**Degree of spin polarisation near the Fermi level and maximum atomic spin moment across crystals of space group R-3m**

I ran PBEsol calculations in Quantum ESPRESSO 7.5 on 14 crystals of space group R-3m, and the table below collects their degree of spin polarisation near the Fermi level and maximum atomic spin moment.

```
crystal   degree of spin polarisation (%)  max. spin moment of an atom (μB)
InFe2O4                             97.33                              3.52
CoAg                                74.97                              1.83
Co3Cu4                              64.09                              1.69
FeCo3                               59.78                              2.31
Co2NiRh                             57.41                              1.87
Ni2Cu3                              54.93                              0.41
GaCo                                48.59                              0.82
Co2Cu2Ag                            43.33                              1.71
TiCr4C5                             42.02                              1.22
Al3Co2                              21.81                              0.63
Mn4CdS5                             17.27                              3.81
CoGe                                16.15                              0.19
MnNi2Pt                              8.33                              2.87
Fe6GeAs                              4.45                              2.61
```

Mn4CdS5 has the largest maximum atomic spin moment here (3.81 μB), while CoGe has the smallest (0.19 μB). In this table, the degree of spin polarisation near the Fermi level and the maximum atomic spin moment show no clear relation.